Calculated Fermi velocity and mean nearest-neighbour distance of crystals of space group P4/mmm

The table lists the Fermi velocity and mean nearest-neighbour distance of 8 crystals of space group P4/mmm, calculated with r2SCAN+SOC in the unnamed plane-wave code. Unlike the other columns, the mean atomic mass does not come from the calculations but from the formula.

| crystal | mean Fermi velocity (×10⁵ m/s) | mean atomic mass (u) | mean nearest-neighbour distance (Å) |
|---|---|---|---|
| Ta3In | 3.647 | 164.42 | 2.87 |
| In2CuIr | 4.347 | 121.35 | 2.80 |
| PtGeTeSe | 9.750 | 118.57 | 2.76 |
| La2CuAg | 4.224 | 112.31 | 3.19 |
| Ga2CuIr | 4.661 | 98.80 | 2.59 |
| PdIrSi2 | 4.961 | 88.70 | 2.60 |
| Al2CuIr | 6.969 | 77.43 | 2.57 |
| SnSF2 | 1.579 | 47.19 | 2.15 |

- No systematic dependence of the mean nearest-neighbour distance on the Fermi velocity is apparent.
- Replacing one element by the next one down its group lowers the Fermi velocity each time: Al2CuIr 6.969 ×10⁵ m/s, Ga2CuIr 4.661 ×10⁵ m/s, In2CuIr 4.347 ×10⁵ m/s.
- Of all entries, the Fermi velocity is highest for PtGeTeSe, at 9.750 ×10⁵ m/s, and lowest for SnSF2, at 1.579 ×10⁵ m/s.